**Crystals of space group P3m1: minimum direct gap and effective electron mass**

The minimum direct gap and effective electron mass given here for 7 crystals of space group P3m1 are results of PBE+D3(BJ) calculations carried out with SIESTA. Prior to these calculations, the structures had been relaxed with PBEsol. The mean atomic mass is not a calculated result but follows from the formula.

\begin{tabular}{lrrr}
\hline
crystal & minimum direct gap (eV) & electron mass (mₑ) & mean atomic mass (u) \\
\hline
Mg3Zn5O8 & 1.4 & 0.26 & 33.0 \\
MgZn3O4 & 1.4 & 0.21 & 35.6 \\
Al4Ga4AsP7 & 1.3 & 0.32 & 42.4 \\
Cd2SeS & 1.0 & 0.10 & 84.0 \\
Zn2CdSeS2 & 0.9 & 0.13 & 64.4 \\
Ga3InN4 & 0.8 & 0.12 & 47.5 \\
MgZn2CdO4 & 0.5 & 0.17 & 41.4 \\
\hline
\end{tabular}

The largest effective electron mass in the table is found for Al4Ga4AsP7 (0.32 mₑ), the smallest for Cd2SeS (0.10 mₑ). Where the effective electron mass is larger, the mean atomic mass is usually lower. An exception is Al4Ga4AsP7: its effective electron mass is larger than that of MgZn3O4 (0.32 mₑ against 0.21 mₑ), yet its mean atomic mass is higher (42.4 u against 35.6 u). Crystals that contain cadmium, 3 in number, have a mean effective electron mass of 0.13 mₑ. For the others the mean is 0.23 mₑ.